The table below lists the transverse speed of sound, elastic constant C12 and shear modulus of 6 crystals of space group Im-3m, which I calculated with PBEsol in VASP 6.6.1.

<table>
<tr><th>crystal</th><th>transverse speed of sound (km/s)</th><th>C12 (GPa)</th><th>shear modulus (GPa)</th></tr>
<tr><td>TiAl3Ni4</td><td>3.55</td><td>145.6</td><td>78</td></tr>
<tr><td>Nb7Au</td><td>2.68</td><td>147.0</td><td>73</td></tr>
<tr><td>Ta7Ag</td><td>2.00</td><td>168.2</td><td>65</td></tr>
<tr><td>Sc4Al3Ru</td><td>3.76</td><td>82.5</td><td>59</td></tr>
<tr><td>In4Pt</td><td>1.91</td><td>52.1</td><td>32</td></tr>
<tr><td>Rb4Br3Cl</td><td>1.62</td><td>7.3</td><td>10</td></tr>
</table>

- As a rough rule, the higher the shear modulus, the higher the elastic constant C12, with some exceptions.
- Not every pair fits. For TiAl3Ni4 and Ta7Ag the shear modulus is 78 GPa and 65 GPa, the elastic constant C12 145.6 GPa and 168.2 GPa, so TiAl3Ni4 has the lower elastic constant C12 in spite of its higher shear modulus.
- The elastic constant C12 ranges from 7.3 GPa for Rb4Br3Cl up to 168.2 GPa for Ta7Ag.